Listed below are the band gaps of 9 crystals of space group R3m. The values were calculated with GPAW at the LDA level. Prior to these calculations, all structures were relaxed with PBEsol. The values of the mean atomic mass are derived from the composition alone and are not results of the calculations.

| crystal | band gap (eV) | mean atomic mass (u) |
|---|---|---|
| GeS | 0.28 | 52 |
| ZnSiN2 | 0.82 | 30 |
| HfMoSiC | 0.00 | 79 |
| AlBAsN | 0.22 | 32 |
| AgAuCl2 | 0.00 | 94 |
| PdSnSb2 | 0.00 | 117 |
| VCu3SeS3 | 0.92 | 52 |
| TaSiC2 | 0.00 | 58 |
| CaZnSeS | 1.45 | 54 |

For the 3 crystals that contain sulfur, the band gap averages 0.88 eV, against 0.17 eV for all other entries. In most cases, the band gap is smaller where the mean atomic mass is higher. One counterexample is found in CaZnSeS, whose mean atomic mass is higher than that of AlBAsN (54 u against 32 u) while its band gap is larger (1.45 eV against 0.22 eV).

It is not shown by such calculations that all of these crystals can be produced, and several are known only from theory.